## Calculated minimum direct gap and mean nearest-neighbour distance of crystals of two elements

Using PBEsol in Quantum ESPRESSO, we obtain the minimum direct gap and mean nearest-neighbour distance of 11 crystals of two elements. The table below lists the results. The mean atomic mass is given by the formula and is not a calculated result.

| crystal | structure | minimum direct gap (eV) | mean atomic mass (u) | mean nearest-neighbour distance (Å) |
|---|---|---|---|---|
| SiO2 | Ima2 | 5.98 | 20 | 1.616 |
| SiO2 | Pbcn | 5.65 | 20 | 1.769 |
| SiO2 | Cmcm | 5.58 | 20 | 1.608 |
| TeO2 | P4_12_12 | 2.87 | 53 | 1.931 |
| AgI | rock salt | 2.47 | 117 | 2.992 |
| Bi2O3 | R-3c | 2.46 | 93 | 2.277 |
| SrC2 | C2/c | 2.33 | 37 | 1.751 |
| Au2O3 | Fdd2 | 1.21 | 88 | 1.982 |
| SiGe | R3 | 0.34 | 50 | 2.383 |
| Sn3N4 | I-43d | 0.31 | 59 | 2.058 |
| Na3As | Fm-3m | 0.19 | 36 | 3.071 |

The mean nearest-neighbour distance is largest for Na3As, at 3.071 Å, and smallest for SiO2 (Cmcm), at 1.608 Å. The mean nearest-neighbour distance and the minimum direct gap largely run against each other: a larger mean nearest-neighbour distance usually comes with a smaller minimum direct gap. An exception is AgI: its mean nearest-neighbour distance of 2.992 Å is larger than that of Au2O3 (1.982 Å), while its minimum direct gap of 2.47 eV is larger than that of Au2O3 (1.21 eV). Another exception appears with TeO2 and SrC2. The mean nearest-neighbour distance of TeO2 is larger, 1.931 Å compared with 1.751 Å for SrC2, but its minimum direct gap (2.87 eV) is larger than that of SrC2 (2.33 eV). A close match in mean nearest-neighbour distance, 1.769 Å for SiO2 (Pbcn) and 1.751 Å for SrC2, comes here with a clear gap in minimum direct gap, 5.65 eV against 2.33 eV.